Computed formation energy, mean nearest-neighbour distance and density of states near the Fermi level for a set of crystals that contain bismuth

Listed in the table are the formation energy, mean nearest-neighbour distance and density of states near the Fermi level of 11 crystals that contain bismuth, computed with PBEsol using the VASP 6.6.1 code.

\begin{tabular}{lrrr}
\hline
crystal & formation energy (eV/atom) & mean nearest-neighbour distance (Å) & DOS within 0.2 eV of the Fermi level (states/eV per atom) \\
\hline
MnBiO3 (R3m) & -1.484 & 2.0024 & 0.135 \\
MgCuBi (half-Heusler) & -0.137 & 2.7440 & 0.188 \\
TiSn2BiO6 (Fm-3m) & -1.525 & 2.1515 & 0.202 \\
RuPb2BiO6 (Fm-3m) & -1.015 & 2.1666 & 0.232 \\
Ag3Bi (Cu3Au type) & 0.066 & 3.0298 & 0.294 \\
InCu2Pd2SnBi2 (P3m1) & -0.192 & 2.6698 & 0.353 \\
Cu3Bi (Pmmn) & 0.137 & 2.5539 & 0.375 \\
CuAu2Bi (Heusler) & 0.204 & 2.9044 & 0.496 \\
AuRhBi4 (I422) & -0.045 & 2.9752 & 0.528 \\
RuBiO3 (R3m) & -0.925 & 2.0473 & 0.592 \\
SrFeSnBi (I4/mmm) & -0.154 & 2.9216 & 1.066 \\
\hline
\end{tabular}

The mean nearest-neighbour distance is largest for Ag3Bi (3.0298 Å) and smallest for MnBiO3 (2.0024 Å). A larger mean nearest-neighbour distance and a higher formation energy tend to go together in these crystals, even if not every crystal fits the pattern. Not every pair follows this pattern. Compare SrFeSnBi and Cu3Bi: SrFeSnBi has the larger mean nearest-neighbour distance, 2.9216 Å to 2.5539 Å, and still its formation energy, -0.154 eV/atom, is lower than the 0.137 eV/atom of Cu3Bi.